## Ionisation energy, minimum direct gap and electron affinity calculated for films that contain oxygen

The table below lists the ionisation energy, minimum direct gap and electron affinity of 8 films that contain oxygen. All values were calculated with HSEsol in VASP 6.6.1. Before these calculations, all structures had been relaxed with PBEsol.

| crystal | crystal structure | film | ionisation energy (eV) | minimum direct gap (eV) | electron affinity (eV) |
|---|---|---|---|---|---|
| HfO2(010) | P2_12_12 | 5.1 Å | 5.98 | 4.378 | 1.60 |
| MgGeO3(0001) | R-3 | 13.8 Å | 7.14 | 5.595 | 1.62 |
| HfTiO4(110) | I4_1md | 4.7 Å | 9.00 | 5.503 | 3.51 |
| TiGe2O6(001) | C2 | 5.8 Å | 8.36 | 4.144 | 4.21 |
| Ag2O(111) | Pn-3m | 5.4 Å | 6.07 | 1.654 | 4.41 |
| SnSO(001) | P2_13 | 11.5 Å | 7.01 | 1.994 | 5.06 |
| TiO2(100) | P4_2/mnm | 11.5 Å | 8.75 | 3.608 | 5.14 |
| SnO2(100) | rutile | 9.5 Å | 9.31 | 3.172 | 6.28 |

I found that a larger electron affinity usually went together with a smaller minimum direct gap. TiO2(100) and Ag2O(111) went against this. With 5.14 eV, TiO2(100) had a larger electron affinity than Ag2O(111), which had 4.41 eV. Even so, the minimum direct gap of TiO2(100), 3.608 eV, was larger than that of Ag2O(111), 1.654 eV.